Here we look at 7 crystals that contain thorium. For each one the table gives density and volume per atom, calculated with r2SCAN+D4 using the unnamed plane-wave code.

| crystal | structure | density (g/cm³) | volume per atom (Å³) |
|---|---|---|---|
| ThSiO4 | I4_1/amd | 6.69 | 13.40 |
| ThAs | CsCl type | 10.59 | 24.07 |
| Th2Ga | I4/mcm | 10.79 | 27.39 |
| ThP | CsCl type | 9.80 | 22.28 |
| Th2CeO6 | Immm | 9.12 | 14.16 |
| Th2AsP | P4/mmm | 10.20 | 23.19 |
| ThB6 | Pm-3m | 7.17 | 9.82 |

Most crystals with a larger volume per atom also have a higher density. This is a tendency, not a strict rule. The tendency does not hold everywhere. Take ThSiO4 and ThB6. The volume per atom of ThSiO4 is 13.40 Å³ and that of ThB6 is 9.82 Å³, so ThSiO4 has the larger volume per atom. Even so, the density of ThSiO4 is lower than that of ThB6, 6.69 g/cm³ compared with 7.17 g/cm³. The density follows from two numbers: the mean atomic mass and the volume per atom. Their ratio, taken in u per Å³ and multiplied by 1.6605, gives the density in g/cm³. Th2Ga has the largest volume per atom in the table, 27.39 Å³. At the other end, ThB6 has the smallest volume per atom, 9.82 Å³.